**Results for crystals of space group Imm2 that contain arsenic: Debye temperature, lattice parameter a and maximum zone-centre phonon frequency without LO shift**

Using MACE with MACE-MPA-0+D3(BJ), I calculated the Debye temperature, lattice parameter a and maximum zone-centre phonon frequency without LO shift of 9 crystals of space group Imm2 that contain arsenic, as listed below.

```
crystal	elastic Debye temperature (K)	a (Å)	max. phonon at Γ, no LO shift (cm⁻¹)
Al3As2P	403.98	3.9453	406.09
Al2GaB2As5	365.58	3.6829	457.35
Al4GaAs5	349.03	4.0132	348.89
Al3SbAs2	321.95	4.0971	342.91
Al3In2As4P	300.57	4.0850	400.57
AlGa2SbAs2	278.83	4.1097	335.34
Al3BiAs2	266.38	4.0787	344.87
In5SbAs2P2	219.03	4.3139	315.42
In5Sb2As2P	196.45	4.4208	314.96
```

Crystals with a higher maximum zone-centre phonon frequency without LO shift mostly had a higher Debye temperature as well. This did not hold for Al2GaB2As5 compared with Al3As2P. With a higher maximum zone-centre phonon frequency without LO shift of 457.35 cm⁻¹ against 406.09 cm⁻¹, Al2GaB2As5 still had a lower Debye temperature, 365.58 K against 403.98 K. Averaged over the 3 crystals that contain indium, the Debye temperature was 238.68 K. For the others the mean was 330.96 K.